We calculated volume per atom, net spin moment per atom and formation energy for 7 crystals that contain tungsten with PBEsol, using GPAW. The table gives the results. Mean atomic masses follow from the chemical formulas and are not results of the calculations.

| crystal | structure | volume per atom (Å³) | net moment per atom (μB) | mean atomic mass (u) | formation energy (eV/atom) |
|---|---|---|---|---|---|
| MnWB2 | Amm2 | 9.3 | 0.464 | 65 | -0.455 |
| Fe7W | Im-3m | 11.6 | 1.725 | 72 | 0.023 |
| Mn3WO6 | R-3 | 11.7 | 1.500 | 44 | -1.598 |
| Co2WSiO7 | Cm | 11.9 | 0.545 | 40 | -1.688 |
| Co3W3SiGe2 | P-62m | 12.9 | 0.257 | 100 | -0.117 |
| FeW3 | R-3m | 14.7 | 0.548 | 152 | 0.143 |
| CoW15 | Pm-3m | 15.4 | 0.109 | 176 | 0.074 |

Of the crystals listed, CoW15 has the largest volume per atom (15.4 Å³) and MnWB2 the smallest volume per atom (9.3 Å³). Where the mean atomic mass is higher, the volume per atom is mostly larger as well. An exception: the mean atomic mass of MnWB2 is higher than that of Co2WSiO7 (65 u against 40 u), whereas its volume per atom is smaller (9.3 Å³ against 11.9 Å³).